### Films that contain titanium and their work function and density of states near the Fermi level

Here we collect 19 films that contain titanium. For each one the table gives the work function and density of states near the Fermi level, calculated with PBE using VASP 6.6.1. Before running these calculations, we relaxed all structures with PBEsol.

```
crystal         crystal structure                     film  work function (eV)  DOS within 0.2 eV of the Fermi level (states/eV per atom)
Ti2NbC3(001)                    –  13 Å, Nb at the surface                 3.5                                                       0.24
Ti2CN(11-20)                 R-3m                    9.0 Å                 3.6                                                       0.44
Ti2O(10-10)             CdI2 type                   15.3 Å                 3.6                                                       0.93
TiB(001)                     Pnma                   11.3 Å                 3.7                                                       0.69
TiTa2(0001)                 P-3m1                    5.7 Å                 3.8                                                       1.36
TiZn3(111)             Cu3Au type                   11.1 Å                 3.8                                                       0.82
TiNbN2(11-20)               P-6m2                    8.7 Å                 3.9                                                       0.66
TiSe(001)                    Pnma                    6.2 Å                 3.9                                                       0.99
HfTi2C3(001)                    –  13 Å, Hf at the surface                 4.0                                                       0.18
TiCu(001)                  P4/nmm                   11.7 Å                 4.2                                                       1.12
TiZn2Pd(110)               P4/mmm                    8.5 Å                 4.3                                                       0.88
TiWGe(10-10)                P-62m                   18.2 Å                 4.3                                                       0.78
TiAl2Ag(110)               P4/mmm                   10.2 Å                 4.3                                                       0.65
TiSi2(100)                   Cmcm                    7.0 Å                 4.3                                                       0.59
Ti2AlMo(110)              Heusler                    6.7 Å                 4.5                                                       1.12
TiPdSi2(010)               P2_1/m                    3.5 Å                 4.6                                                       0.77
TiNiSi4(11-20)               R-3m                    5.5 Å                 4.6                                                       0.59
TiIrSi2(100)                    –   8 Å, Ir at the surface                 4.7                                                       0.57
TiMoSi4(001)                 P2/c                   11.8 Å                 4.7                                                       0.47
```

We do not see any clear link between density of states near the Fermi level and work function for these crystals. The 3 crystals that contain carbon have a mean density of states near the Fermi level of 0.29 states/eV per atom. For the others the mean is 0.81 states/eV per atom.